### The mean nearest-neighbour distance and lattice parameter b of crystals of space group Cmmm that contain platinum

Calculations with PBEsol in CP2K 2026.2 supplied the mean nearest-neighbour distance and lattice parameter b of the 6 crystals of space group Cmmm that contain platinum shown in the table. The column for mean atomic mass reflects only the formula of each crystal, not any calculated property.

```
crystal      mean nearest-neighbour distance (Å)  mean atomic mass (u)   b (Å)
Al8CoCuPt2                                  2.50                    61   8.444
LaNiPt4                                     2.67                   163   8.923
LaNi4Pt                                     2.52                    95   9.015
Al8CoCuPtRh                                 2.49                    53   8.421
Fe2PdPt                                     2.66                   103   7.418
Al4Ni3Pt                                    2.51                    60  11.657
```

- In most pairs of crystals, the one whose mean atomic mass is higher also has the larger mean nearest-neighbour distance.
- One departure from the trend concerns Al8CoCuPt2 and Al4Ni3Pt. The mean atomic mass is 61 u for Al8CoCuPt2 and 60 u for Al4Ni3Pt, while the mean nearest-neighbour distance is 2.50 Å and 2.51 Å respectively, so the mean nearest-neighbour distance of Al8CoCuPt2 is smaller.
- Of all entries, the largest mean nearest-neighbour distance belongs to LaNiPt4 (2.67 Å) and the smallest mean nearest-neighbour distance to Al8CoCuPtRh (2.49 Å).